### Formation energy and volume per atom across crystals that contain lithium

Below are formation energy and volume per atom of 11 crystals that contain lithium. The values come from BLYP calculations run in SIESTA.

```
crystal     structure  formation energy (eV/atom)  volume per atom (Å³)
Na2Li4HgPb     P4/mmm                     -0.3223                 21.38
LiNiP          P4/nmm                     -0.6212                 14.36
LiFeP          P4/nmm                     -0.6388                 13.98
Li2AgCl3         C2/m                     -1.6266                 20.09
Li3PO4         Pmn2_1                     -2.4376                 10.29
Li3TaO4        Pmn2_1                     -2.7303                 12.17
NaLiTaNbO6         C2                     -2.7728                 13.82
KLiNb2O6           R3                     -2.7929                 13.41
Li2TaNbO6          C2                     -2.7999                 13.12
NaLiNb2O6          R3                     -2.8135                 12.17
NaLiTa2O6         R32                     -2.8959                 11.88
```

Na2Li4HgPb has the largest volume per atom, 21.38 Å³. Li3PO4 has the smallest, 10.29 Å³. The table shows a tendency for formation energy to follow volume per atom. Crystals with a larger volume per atom mostly have a higher formation energy. The tendency does not hold for Li2TaNbO6 and Li3PO4. Despite a larger volume per atom (13.12 Å³ against 10.29 Å³), Li2TaNbO6 has a lower formation energy, -2.7999 eV/atom against -2.4376 eV/atom. Comparing KLiNb2O6 with Li3TaO4 gives a further exception. With 13.41 Å³, the volume per atom of KLiNb2O6 is larger than the 12.17 Å³ of Li3TaO4, but the formation energy of KLiNb2O6 is lower: -2.7929 eV/atom versus -2.7303 eV/atom. The 7 crystals that contain oxygen have a mean volume per atom of 12.41 Å³. The others average 17.45 Å³. Not all of these crystals are known to be makeable. Some are purely hypothetical, and these calculations cannot tell which can be made.